# Point defects in crystals that contain nitrogen compared by density of states near the Fermi level and defect formation energy

PBEsol calculations in VASP gave the density of states near the Fermi level and defect formation energy listed here for 20 point defects in crystals that contain nitrogen.

\begin{tabular}{lrrrr}
\hline
crystal & crystal structure & defect & DOS within 0.4 eV of the Fermi level (states/eV per atom) & defect formation energy (eV) \\
\hline
Zr4Al2CN & P-3m1 & Zr vacancy (next to 3 C), cell of 31 atoms & 0.52 & 5.892 \\
TaNb2N3 & P-6m2 & N vacancy (next to 6 Nb), cell of 23 atoms & 0.30 & 4.877 \\
TaNb3N4 & Cm & N vacancy (next to 4 Nb and 2 Ta), cell of 23 atoms & 0.27 & 4.835 \\
Ti2NbCN2 & P3m1 & Ti vacancy (next to 6 N), cell of 23 atoms & 0.33 & 3.910 \\
YIn3N4 & Pm-3m & In vacancy, cell of 31 atoms & 0.56 & 3.792 \\
ZrHf4N5 & I4/m & N vacancy (next to 4 Hf and 2 Zr), cell of 29 atoms & 0.32 & 3.507 \\
ZrHfTiN3 & P3m1 & Hf vacancy, cell of 23 atoms & 0.31 & 3.398 \\
TaNbN2 & P-3m1 & N interstitial, cell of 37 atoms & 0.33 & 3.081 \\
HfTi3N4 & Pmmm & N vacancy (site 2 of 3), cell of 31 atoms & 0.40 & 3.043 \\
Nb6CN2 & P-3m1 & C vacancy, cell of 35 atoms & 0.52 & 3.019 \\
ZrTiN2 & P4/mmm & N vacancy (next to 4 Ti and 2 Zr), +1.5\% biaxial strain in the (001) plane, cell of 31 atoms & 0.41 & 2.704 \\
Ta2Mo2CN3 & P3m1 & Mo vacancy (site 1 of 2), cell of 31 atoms & 0.40 & 2.441 \\
Nb2CN & P-3m1 & B interstitial, cell of 49 atoms & 0.36 & 2.350 \\
Hf2CrCN2 & P3m1 & C-on-N antisite (next to 6 Hf), cell of 24 atoms & 0.26 & 1.988 \\
WMoN2 & P3m1 & Mo vacancy, cell of 35 atoms & 0.54 & 1.934 \\
Ni3N & P6\_322 & N interstitial, cell of 25 atoms & 0.60 & 1.804 \\
Ba2N & R-3m & Ba vacancy, cell of 35 atoms & 0.48 & 0.951 \\
GaInSbN & R3m & Ga-on-In antisite, cell of 28 atoms & 0.25 & 0.157 \\
ZrN & rock salt & Zr vacancy, cell of 53 atoms & 0.28 & -0.410 \\
RuMoN2 & P6\_3/mmc & Ru vacancy, cell of 31 atoms & 0.62 & -2.384 \\
\hline
\end{tabular}

The density of states near the Fermi level ranges from 0.25 states/eV per atom for the Ga-on-In antisite in GaInSbN to 0.62 states/eV per atom for the Ru vacancy in RuMoN2. In this table, density of states near the Fermi level and defect formation energy show no clear relation. For the 3 crystals that contain molybdenum, the density of states near the Fermi level averages 0.52 states/eV per atom. For the others it averages 0.38 states/eV per atom. The energies given are those of neutral defects, taking atoms from or giving them to the pure elements.